For 8 crystals that contain arsenic, the table gives the band gaps. These are calculated values, obtained with LDA in FLEUR. The atomic positions and cell shapes come from an earlier relaxation with r2SCAN. The mean atomic mass is not a result of the calculations. It follows directly from the formula of each crystal.

```
crystal,band gap (eV),mean atomic mass (u)
LiMgAs (half-Heusler),1.291,35
AlGaAsP (I2_12_12_1),1.245,51
AlBSbAs (R3m),0.000,59
AlInAs2 (Pmn2_1),0.425,73
AlGa2SbAs2 (Imm2),0.244,73
In5As3P2 (Imm2),0.000,86
Y2AsTe2S (P-3m1),0.000,90
CdHgAs4 (F222),0.000,102
```

If we compare two crystals, the one with the larger band gap will in most cases have the lower mean atomic mass. AlInAs2 and AlBSbAs go against the tendency. Although the band gap of AlInAs2 is larger (0.425 eV versus 0.000 eV), its mean atomic mass is higher than that of AlBSbAs (73 u versus 59 u).